Table of surface energy and mean nearest-neighbour distance for films that contain lutetium

We ran MACE-MPA-0 calculations in MACE for 9 films that contain lutetium. The table shows the resulting surface energy and mean nearest-neighbour distance.

```
crystal          crystal structure    film  surface energy (J/m²)  mean nearest-neighbour distance (Å)
Lu2Si3N4O3(100)            P-42_1m  11.4 Å                   2.13                                 1.75
LuTiN2(110)                 P4/mmm   6.7 Å                   1.16                                 2.16
LuN(001)                 rock salt   9.4 Å                   1.12                                 2.29
LuAgSe2(001)            P2_12_12_1  20.1 Å                   0.44                                 2.68
LaLuN2(110)                 P4/mmm   9.9 Å                   0.44                                 2.32
Lu3InN4(010)                  C2/m   8.3 Å                   2.00                                 2.25
LuYO3(11-20)                  P3m1   7.2 Å                   1.36                                 2.15
LuAl3(0001)               P6_3/mmc   9.2 Å                   1.12                                 2.84
LaLuO3(001)                   Pnma   8.7 Å                   1.19                                 2.20
```

The mean nearest-neighbour distance ranges from 1.75 Å for Lu2Si3N4O3(100) to 2.84 Å for LuAl3(0001). Where the surface energy is higher, the mean nearest-neighbour distance is usually smaller. The tendency does not hold for Lu3InN4(010) compared with LuTiN2(110). Lu3InN4(010) has the higher surface energy, 2.00 J/m² against 1.16 J/m². Its mean nearest-neighbour distance of 2.25 Å is still larger than the 2.16 Å of LuTiN2(110). LuAl3(0001) and LaLuN2(110) are another exception. LuAl3(0001) has the higher surface energy, with 1.12 J/m² against 0.44 J/m². Yet its mean nearest-neighbour distance is larger, with 2.84 Å against 2.32 Å.